The table below lists the band gap and effective hole mass of 9 sheets that contain sulfur, all calculated at the LDA level with GPAW. The crystal structures had previously been relaxed with r2SCAN+D3(BJ).

| crystal | form | band gap (eV) | hole mass (mₑ) |
|---|---|---|---|
| InS | 2 layers | 1.2 | 3.614 |
| GaInS2 | 3 layers | 0.9 | 3.422 |
| Ga2SeS | 3 layers | 1.3 | 3.110 |
| MoS2 | 5 layers | 0.9 | 0.701 |
| PtSnS4 | single layer | 1.1 | 0.452 |
| Sb6Te4Se4S | 2 layers | 0.4 | 0.450 |
| Sn4Se7S | 2 layers | 0.7 | 0.323 |
| HfPtSe2S2 | single layer | 0.5 | 0.283 |
| Zr2Se3S | single layer | 0.4 | 0.160 |

Taken as a whole, the table shows the effective hole mass increasing with the band gap, albeit not in every case. Compare PtSnS4 with GaInS2: the band gap is larger for PtSnS4 (1.1 eV, against 0.9 eV), whereas the effective hole mass is smaller (0.452 mₑ, against 3.422 mₑ). The 5 crystals that contain selenium have a mean band gap of 0.7 eV, the remainder one of 1.0 eV.